Quantum ESPRESSO calculations at the PBEsol+U level gave the band gap and effective electron mass of the 7 crystals that contain oxygen listed here. Geometries were relaxed with r2SCAN in a preceding step. The mean atomic mass is not a calculated result but follows from the formula.

```
crystal    structure  band gap (eV)  electron mass (mₑ)  mean atomic mass (u)
BaCaHf2O6       Amm2          3.737                0.70                  63.0
Ba2ZrTiO6     P4/mmm          2.531                0.61                  51.0
MgTiO3          P4mm          3.212                0.54                  24.0
MgHfO3          P4mm          2.106                0.40                  50.2
Ba2TiPbO6     P4/mmm          0.725                0.30                  62.6
BaCu2O2       I4/mmm          0.431                0.24                  59.3
MgZn2CdO4         Pm          1.015                0.20                  41.4
```

As a rule, a larger band gap goes with a larger effective electron mass in this table. Compare MgTiO3 and Ba2ZrTiO6: the band gap is 3.212 eV against 2.531 eV, the effective electron mass 0.54 mₑ against 0.61 mₑ, so MgTiO3 combines a larger band gap with an effective electron mass that is smaller.